### Crystals of three elements and their calculated basal-plane product of resistivity and mean free path, density of states near the Fermi level and c-axis Drude plasma energy

Each of the 15 crystals of three elements in the table was calculated with r2SCAN using the unnamed code, and the columns give their basal-plane product of resistivity and mean free path, density of states near the Fermi level and c-axis Drude plasma energy.

| crystal | basal-plane product of resistivity and mean free path (×10⁻¹⁶ Ω m²) | DOS within 0.2 eV of the Fermi level (states/eV per atom) | c-axis Drude plasma energy (eV) |
|---|---|---|---|
| Ta2VMo3 (P4/mmm) | 6.58 | 0.71 | 7.214 |
| Al3NiCu2 (P-3m1) | 12.00 | 0.18 | 6.411 |
| SrAg2Ge2 (I4/mmm) | 18.49 | 0.29 | 6.027 |
| LaRuSi3 (I4mm) | 20.72 | 0.35 | 5.005 |
| La2CuAu (P4/mmm) | 11.01 | 0.83 | 4.756 |
| RuMoGe (P-6m2) | 13.11 | 0.35 | 4.604 |
| ZrTaN (P4/nmm) | 10.15 | 0.44 | 4.600 |
| TiTaC (P3m1) | 8.68 | 0.89 | 4.579 |
| Hf2Al3Rh (R-3m) | 15.65 | 0.67 | 4.568 |
| HfMo2C3 (P-3m1) | 8.94 | 0.51 | 4.231 |
| Ta2Al3Pt (R-3m) | 16.70 | 0.40 | 4.216 |
| LaMg2Ge2 (P-3m1) | 15.65 | 0.54 | 4.138 |
| TaCuW2 (P4mm) | 20.05 | 0.39 | 3.694 |
| HfTiGe2 (P4/mmm) | 34.99 | 0.24 | 2.637 |
| TiAgS2 (P-3m1) | 10.54 | 0.65 | 1.802 |

The density of states near the Fermi level ranges from 0.18 states/eV per atom for Al3NiCu2 to 0.89 states/eV per atom for TiTaC. Crystals with a larger basal-plane product of resistivity and mean free path tend to have a lower density of states near the Fermi level, although the trend is not without exceptions. The trend does not hold for TaCuW2 and Al3NiCu2. With 20.05 ×10⁻¹⁶ Ω m², TaCuW2 has the larger basal-plane product of resistivity and mean free path (against 12.00 ×10⁻¹⁶ Ω m² for Al3NiCu2), but its density of states near the Fermi level is higher: 0.39 states/eV per atom against 0.18 states/eV per atom. Another case of this kind is Hf2Al3Rh compared with ZrTaN. Although the basal-plane product of resistivity and mean free path of Hf2Al3Rh (15.65 ×10⁻¹⁶ Ω m²) is larger than that of ZrTaN (10.15 ×10⁻¹⁶ Ω m²), the density of states near the Fermi level of Hf2Al3Rh (0.67 states/eV per atom) is higher than that of ZrTaN (0.44 states/eV per atom). Averaged over the 4 crystals that contain germanium, the density of states near the Fermi level is 0.35 states/eV per atom. For the remaining crystals the mean is 0.55 states/eV per atom.